### Mean nearest-neighbour distance, effective electron mass and minimum direct gap across crystals that contain lithium

For 14 crystals that contain lithium, the mean nearest-neighbour distance, effective electron mass and minimum direct gap given below were calculated at the PBE level using SIESTA. Unlike the other columns, the mean atomic mass is determined by the formula alone.

| crystal | structure | mean nearest-neighbour distance (Å) | electron mass (mₑ) | mean atomic mass (u) | minimum direct gap (eV) |
|---|---|---|---|---|---|
| CsLiTa2O6 | Fm-3m | 2.195 | 0.403 | 59.8 | 1.99 |
| LiGaTeS | Aem2 | 2.464 | 0.253 | 59.1 | 0.80 |
| NaLiTa2O6 | Fm-3m | 2.147 | 0.400 | 48.8 | 2.19 |
| SrLi2TaNbO7 | Cmmm | 2.049 | 0.425 | 40.6 | 1.74 |
| Li2TaNbO6 | R-3 | 2.002 | 0.607 | 38.4 | 2.88 |
| Li2Sn2O5 | Ccc2 | 1.977 | 0.431 | 36.8 | 1.78 |
| Li2PtH4 | I4/mmm | 1.824 | 0.369 | 30.4 | 2.20 |
| KLiMoO4 | Cm | 1.929 | 2.916 | 29.4 | 3.81 |
| Li2Ge2O5 | Ccc2 | 1.815 | 0.517 | 26.6 | 3.08 |
| NaLiAs2F12 | R-3m | 1.834 | 1.051 | 25.5 | 4.24 |
| SrLi2MgP2O8 | P-3 | 1.748 | 0.472 | 22.6 | 5.58 |
| Li4SiCS6 | C2 | 2.099 | 1.201 | 21.7 | 1.57 |
| CaLi2MgP2O8 | P-3 | 1.729 | 0.480 | 19.2 | 5.49 |
| LiH | rock salt | 2.014 | 0.293 | 4.0 | 3.00 |

As a rule, though not without exception, the crystals with a larger mean nearest-neighbour distance show a smaller minimum direct gap. The tendency does not hold for CsLiTa2O6 compared with SrLi2TaNbO7. Although the mean nearest-neighbour distance of CsLiTa2O6 is larger, 2.195 Å as opposed to 2.049 Å, its minimum direct gap of 1.99 eV is larger than the 1.74 eV of SrLi2TaNbO7.